# Computed values of work function and density of states near the Fermi level for films that contain chromium

Calculations with PBEsol in CP2K 2026.2 were carried out for 7 films that contain chromium, and the resulting work function and density of states near the Fermi level are tabulated below. Prior to these calculations, each crystal structure was relaxed with PBE.

| crystal | crystal structure | film | work function (eV) | DOS within 0.2 eV of the Fermi level (states/eV per atom) |
|---|---|---|---|---|
| Cr3Sb2As(10-10) | – | 10 Å, As at the surface | 4.75 | 0.48 |
| MnCrB8(100) | C2/m | 10.8 Å | 5.57 | 0.20 |
| Cr3GeSb2(10-10) | – | 10 Å, Ge at the surface | 4.44 | 0.74 |
| MnCrTe2(11-20) | R3m | 6.6 Å | 4.76 | 0.50 |
| CrSb(10-10) | – | 10 Å, Sb at the surface | 4.85 | 0.41 |
| Cr3Sb2P(10-10) | – | 10 Å, P at the surface | 4.53 | 0.53 |
| CrTe(10-10) | NiAs type | 3.6 Å | 4.57 | 0.36 |

The work function ranges from 4.44 eV for Cr3GeSb2(10-10) to 5.57 eV for MnCrB8(100). A tendency can be seen in the table: where the work function is larger, the density of states near the Fermi level is usually lower.

An exception to this is found in MnCrTe2(11-20) and CrTe(10-10). The work function of MnCrTe2(11-20) is larger (4.76 eV against 4.57 eV), yet its density of states near the Fermi level is higher, at 0.50 states/eV per atom compared with 0.36 states/eV per atom. The table may be divided into the 4 crystals that contain antimony and the others. The mean work function is 4.64 eV in the first group and 4.97 eV in the second.